Here are 9 crystals of two elements. For each I give the degree of spin polarisation near the Fermi level and density of states near the Fermi level as I calculated them at the revTPSS level with VASP 6.6.1. The crystal structures I started from were relaxed with PBE.

| crystal | degree of spin polarisation (%) | DOS within 0.2 eV of the Fermi level (states/eV per atom) |
|---|---|---|
| CrSe (wurtzite) | 100 | 0.7 |
| TmN (rock salt) | 97 | 3.5 |
| CoPd (R-3m) | 74 | 1.1 |
| MnSi (P2_13) | 73 | 0.5 |
| Fe3Co5 (Pmm2) | 64 | 0.8 |
| Co5Cu3 (Pmm2) | 57 | 0.8 |
| Co4N (P-43m) | 39 | 1.1 |
| MnZn3 (P6_3/mmc) | 24 | 0.4 |
| Mn3Ge (Cu3Au type) | 14 | 1.2 |

As far as I can tell, knowing the density of states near the Fermi level of a crystal in this set tells you little about its degree of spin polarisation near the Fermi level.